### Table of films that contain silicon with their computed mean nearest-neighbour distance and band gap

What you see in the table are the mean nearest-neighbour distance and band gap of 13 films that contain silicon, calculated with HSE06 using the unnamed plane-wave code.

| crystal | crystal structure | film | mean nearest-neighbour distance (Å) | band gap (eV) |
|---|---|---|---|---|
| Sr3SiO(001) | Pnma | 14.1 Å | 2.640 | 0.4 |
| AlSiP3(001) | Pnma | 9.1 Å | 2.236 | 0.8 |
| Cd2SiSnP4(100) | I-4 | 5.8 Å | 2.361 | 1.4 |
| CdSiP2(110) | I-42d | 10.0 Å | 2.298 | 1.7 |
| CdAg2SiS4(100) | I-42m | 11.0 Å | 2.246 | 2.0 |
| Ag2SiTe3(010) | Cmc2_1 | 3.8 Å | 2.533 | 2.0 |
| Ag2SiSe3(100) | Cmc2_1 | 12.0 Å | 2.374 | 2.1 |
| SrCu2SiS4(100) | I-42m | 15.3 Å | 2.284 | 2.5 |
| Cu2SiS3(110) | Cmc2_1 | 10.9 Å | 2.152 | 2.5 |
| CdSiN2(010) | Pna2_1 | 13.3 Å | 1.841 | 2.6 |
| ZnSiO3(11-20) | R-3 | 9.5 Å | 1.765 | 4.8 |
| MgSiO3(110) | Cmcm | 10.3 Å | 1.795 | 5.1 |
| SiO2(101) | P4_12_12 | 8.2 Å | 1.620 | 7.1 |

- If you sort by band gap, the mean nearest-neighbour distance tends to drop as you go along. It is a tendency, not a strict rule.
- One pair that breaks the pattern is Ag2SiSe3(100) and AlSiP3(001). The band gap of Ag2SiSe3(100) is 2.1 eV and that of AlSiP3(001) is 0.8 eV, yet the mean nearest-neighbour distance of Ag2SiSe3(100), 2.374 Å, is larger than the 2.236 Å of AlSiP3(001).
- A quick split helps here: the 4 crystals that contain oxygen come to 4.3 eV in mean band gap, the others to 2.0 eV.